Listed are 8 crystals with the half-Heusler structure that contain germanium with their density, formation energy and lattice parameter a, as calculated in UPET 0.3.1 with PET-OMAD-S. The mean atomic mass was derived from the formula alone.

| crystal | density (g/cm³) | formation energy (eV/atom) | mean atomic mass (u) | a (Å) |
|---|---|---|---|---|
| InCdGe | 6.8 | 0.1296 | 100.0 | 6.655 |
| ZnInGe | 6.3 | 0.1799 | 84.3 | 6.425 |
| LiTlGe | 7.1 | -0.0997 | 94.6 | 6.417 |
| InAuGe | 9.7 | 0.0900 | 128.1 | 6.398 |
| MgCdGe | 5.4 | -0.1191 | 69.8 | 6.382 |
| ZrPdGe | 7.9 | -0.8232 | 90.1 | 6.091 |
| LiGaGe | 4.7 | -0.2918 | 49.8 | 5.938 |
| NbRhGe | 8.7 | -0.5977 | 89.5 | 5.905 |

On the whole, a larger lattice parameter a went with a higher formation energy in this table. The comparison of InCdGe with ZnInGe ran the other way. With 6.655 Å against 6.425 Å, InCdGe had the larger lattice parameter a, yet its formation energy of 0.1296 eV/atom was lower than the 0.1799 eV/atom of ZnInGe. Of the crystals listed, InCdGe had the largest lattice parameter a, 6.655 Å, and NbRhGe the smallest lattice parameter a, 5.905 Å. The 3 crystals that contain indium had a mean lattice parameter a of 6.493 Å, the others one of 6.147 Å.